Calculated Fermi velocity and density of states near the Fermi level for crystals that contain aluminium

This table collects 9 crystals that contain aluminium. Their Fermi velocity and density of states near the Fermi level were calculated with GPAW at the PBEsol level. Before these calculations, the crystal structures had been relaxed with PBE. No calculation was needed for the mean atomic mass, because it is set by the formula of each crystal.

| crystal | mean atomic mass (u) | mean Fermi velocity (×10⁵ m/s) | DOS within 0.2 eV of the Fermi level (states/eV per atom) |
|---|---|---|---|
| AlCuPt (Imm2) | 95.2 | 9.1 | 0.298 |
| AlRhRu (I4mm) | 77.0 | 2.5 | 1.387 |
| AlCuRu (I4mm) | 63.9 | 2.9 | 1.004 |
| Al2CoRh (P4/mmm) | 54.0 | 3.4 | 0.395 |
| Ti2AlGa (Cmmm) | 48.1 | 3.2 | 0.863 |
| Al2NiCu (Imm2) | 44.1 | 6.5 | 0.394 |
| Al2Cu (Immm) | 39.2 | 10.6 | 0.356 |
| TiAl3 (Imm2) | 32.2 | 4.9 | 0.456 |
| LiAl (Fd-3m) | 17.0 | 5.5 | 0.180 |

Crystals with a higher density of states near the Fermi level tend to have a lower Fermi velocity, though not in every case. An example that goes the other way: the density of states near the Fermi level of Al2Cu (0.356 states/eV per atom) is higher than that of LiAl (0.180 states/eV per atom), and still Al2Cu has a higher Fermi velocity, 10.6 ×10⁵ m/s compared with 5.5 ×10⁵ m/s.